## Crystals that contain fluorine: minimum direct gap and volume per atom

In this exercise we work with 11 crystals that contain fluorine, whose minimum direct gap and volume per atom were computed at the PBEsol level in GPAW. Only the mean atomic mass was obtained without calculation, simply from the formula.

```
crystal    structure  mean atomic mass (u)  minimum direct gap (eV)  volume per atom (Å³)
NaPF6          Fm-3m                    21                      7.2                  15.1
K2NaAlF6       Fm-3m                    24                      7.0                  13.4
CsKH2F4         I422                    31                      6.5                  16.1
KScF4          I-4m2                    27                      6.0                  16.2
Sc2BiF9         Cmmm                    39                      4.5                  18.5
RbKBrF          Pmmm                    56                      4.5                  26.5
Na3SeO4F      I4/mcm                    26                      3.6                  12.9
K2BiSbF12       Cmmm                    40                      3.3                  17.3
CsRbPb2F6     P4/mmm                    75                      2.6                  21.9
PtF4            Fdd2                    54                      1.4                  12.8
Y2PF3           Cmmm                    44                      0.9                  23.3
```

The minimum direct gap ranges from 0.9 eV for Y2PF3 up to 7.2 eV for NaPF6. As a rule, though not without exceptions, a higher mean atomic mass goes with a smaller minimum direct gap in this table.

Compare RbKBrF with K2BiSbF12. With 56 u against 40 u, RbKBrF has the higher mean atomic mass, and still its minimum direct gap is larger: 4.5 eV against 3.3 eV. We find a further exception in CsKH2F4 and Na3SeO4F. Although CsKH2F4 has the higher mean atomic mass of the two, 31 u compared with 26 u, its minimum direct gap (6.5 eV) is larger than that of Na3SeO4F (3.6 eV).